Listed here are 14 crystals that contain oxygen with their electronic permittivity, basal-plane thermal expansion coefficient at 300 K, Poisson's ratio and band gap, as calculated with PBEsol in Quantum ESPRESSO.

```
crystal,structure,electronic relative permittivity,basal-plane thermal expansion coefficient at 300 K (×10⁻⁶/K),Poisson's ratio,band gap (eV)
BeSO4,I-4,2.4,21.7,0.1162,7.1
SiO2,P4_12_12,2.3,24.1,-0.2328,5.6
SiO2,P4_32_12,2.3,23.8,-0.2335,5.6
ScPO4,I4_1/amd,3.8,5.5,0.2828,4.7
ZrHfO4,I4_1/a,5.3,8.7,0.3289,4.3
La2O3,P-3m1,4.9,10.5,0.3416,3.8
LiNO3,R-3c,2.7,24.5,0.2326,3.1
La2SO2,P-3m1,5.4,8.5,0.2890,3.0
SrHgO2,R-3m,3.8,10.6,0.3874,2.5
BaTiO3,R3m,6.0,8.3,0.2941,2.3
CuScO2,P6_3/mmc,6.1,5.1,0.3582,2.3
AlCuO2,P6_3/mmc,5.8,9.0,0.3037,2.0
LiNbO2,P6_3/mmc,8.5,7.7,0.2294,1.7
GaCuO2,P6_3/mmc,6.0,9.3,0.3371,1.0
```

Of the crystals listed, LiNO3 has the largest basal-plane thermal expansion coefficient at 300 K, 24.5 ×10⁻⁶/K, and CuScO2 the smallest, 5.1 ×10⁻⁶/K. On the whole, the basal-plane thermal expansion coefficient at 300 K is smaller where the electronic permittivity is higher. GaCuO2 has a higher electronic permittivity than ScPO4 (6.0 against 3.8), yet its basal-plane thermal expansion coefficient at 300 K is larger: 9.3 ×10⁻⁶/K against 5.5 ×10⁻⁶/K.

With PBEsol, I expect band gaps that are usually smaller than the measured values.